Computed formation energy and effective hole mass of crystals of space group Cm

Each row is one of 12 crystals of space group Cm. The columns hold the formation energy and effective hole mass. We calculated them in GPAW 26.7.0 with r2SCAN+D3(BJ).

| crystal | formation energy (eV/atom) | hole mass (mₑ) |
|---|---|---|
| Be2BrCl3 | -1.5661 | 3.378 |
| Be2IBr3 | -1.2064 | 2.646 |
| WMoS4 | -1.0428 | 0.685 |
| ZrSn2Se3S3 | -0.8822 | 0.435 |
| W3Se2S4 | -0.8794 | 0.697 |
| Ga5InS6 | -0.8143 | 0.457 |
| W2Se3S | -0.7204 | 0.787 |
| Sn3Se4S2 | -0.4897 | 0.476 |
| AlIn7Te8 | -0.4479 | 0.224 |
| InBi2SbTe6 | -0.2526 | 0.354 |
| Bi3SbTe5S | -0.2480 | 0.138 |
| Sb2Te2S | -0.1477 | 0.204 |

Be2BrCl3 has the largest effective hole mass in the table, at 3.378 mₑ. Bi3SbTe5S has the smallest effective hole mass, at 0.138 mₑ. The formation energy and the effective hole mass mostly move in opposite directions here. Where the formation energy is higher, the effective hole mass is usually smaller. Compare W2Se3S with ZrSn2Se3S3. The formation energy is -0.7204 eV/atom for W2Se3S and -0.8822 eV/atom for ZrSn2Se3S3. By the tendency, you would expect the opposite of what we find: the effective hole mass of W2Se3S is larger, 0.787 mₑ against 0.435 mₑ. Among the crystals that contain sulfur, 8 in all, the mean effective hole mass is 0.485 mₑ. Among the others it is 1.651 mₑ.